For 10 point defects in crystals that contain oxygen we calculated the distance to the site's neighbours, change in volume per atom and maximum gap near the Fermi level with r2SCAN, using VASP. The results are collected in the table below.

```
crystal     crystal structure                      defect  mean distance to neighbours (Å)  change in volume (%)  max. gap near the Fermi level (eV)
Ag2CO3                 P2_1/m  Mg-doped, cell of 36 atoms                            1.983                 0.622                               0.771
MgZn2O3                  P3m1                     8.33% N                            2.002                 0.891                               1.379
ZnGeO3                    R3c  In-doped, cell of 40 atoms                            2.075                 3.412                               1.992
LaCuSeO                P4/nmm                    12.5% Sr                            2.483                 1.414                               2.075
ZrTi2Pb3O9                 Pm                     11.1% N                            2.120                 5.293                               2.105
Zn2SiO4                 I-42d  In-doped, cell of 28 atoms                            2.038                 5.038                               2.675
Ba2TiSnO6               Fm-3m  Sc-doped, cell of 40 atoms                            2.085                 1.943                               3.372
LaNbO4                   C2/c  Sr-doped, cell of 24 atoms                            2.570                 2.131                               4.629
K2MoO4                   C2/m  Rb-doped, cell of 28 atoms                            2.894                 1.607                               4.752
LuAl3O6                    R3  In-doped, cell of 40 atoms                            2.191                −0.176                               5.197
```

Sorting by distance to the site's neighbours and by maximum gap near the Fermi level gives broadly similar orders, since crystals with a larger distance to the site's neighbours tend to have a larger maximum gap near the Fermi level. When LaCuSeO with 12.5% Sr and Sc-doped Ba2TiSnO6 are compared, the tendency is reversed: LaCuSeO with 12.5% Sr has the larger distance to the site's neighbours, 2.483 Å against 2.085 Å, yet its maximum gap near the Fermi level is smaller, 2.075 eV against 3.372 eV. The largest maximum gap near the Fermi level in the table belongs to In-doped LuAl3O6, and the smallest maximum gap near the Fermi level belongs to Mg-doped Ag2CO3.